**Calculated volume per atom and maximum atomic spin moment of crystals of space group C2/c**

This table presents the volume per atom and maximum atomic spin moment of 18 crystals of space group C2/c. The values were computed with PBE using VASP 6.6.1. The mean atomic mass is not a result of the calculations but follows directly from the chemical formula.

| crystal | volume per atom (Å³) | mean atomic mass (u) | max. spin moment of an atom (μB) |
|---|---|---|---|
| Sr2Cr2In | 29.3 | 79 | 3.76 |
| Mn3Ga7Ni2 | 15.2 | 64 | 3.22 |
| KFeTe2 | 33.7 | 88 | 2.89 |
| CrFeSb8 | 27.1 | 108 | 2.76 |
| CoP2O6 | 11.8 | 24 | 2.66 |
| KFeSe2 | 27.7 | 63 | 2.46 |
| Li3VGa2As3 | 19.0 | 48 | 2.24 |
| BaAl2Fe2 | 21.2 | 61 | 1.96 |
| Li2CrO3 | 10.2 | 19 | 1.90 |
| Li3Ni2SbO6 | 9.9 | 30 | 1.53 |
| KCoS2 | 23.8 | 41 | 1.08 |
| Co4B3 | 8.3 | 38 | 0.32 |
| Sc2Co3Si5 | 13.8 | 41 | 0.24 |
| VRh2As12 | 19.0 | 77 | 0.00 |
| SrCoPt3As6 | 19.3 | 107 | 0.00 |
| Y2Fe3SiGe4 | 16.1 | 66 | 0.00 |
| CoAsP3 | 16.0 | 45 | 0.00 |
| La2ZnNi2B2 | 16.1 | 69 | 0.00 |

The volume per atom ranges from 8.3 Å³ for Co4B3 to 33.7 Å³ for KFeTe2. As a rule, those crystals whose volume per atom is larger also have a mean atomic mass that is higher. Not every crystal fits. KCoS2 has a larger volume per atom than Mn3Ga7Ni2 (23.8 Å³ against 15.2 Å³), but a lower mean atomic mass (41 u against 64 u).

Because PBE generally overestimates volumes slightly, the resulting densities are usually a little too low. Whether each of these crystals can actually be made is not settled by such calculations, and some are known only on paper.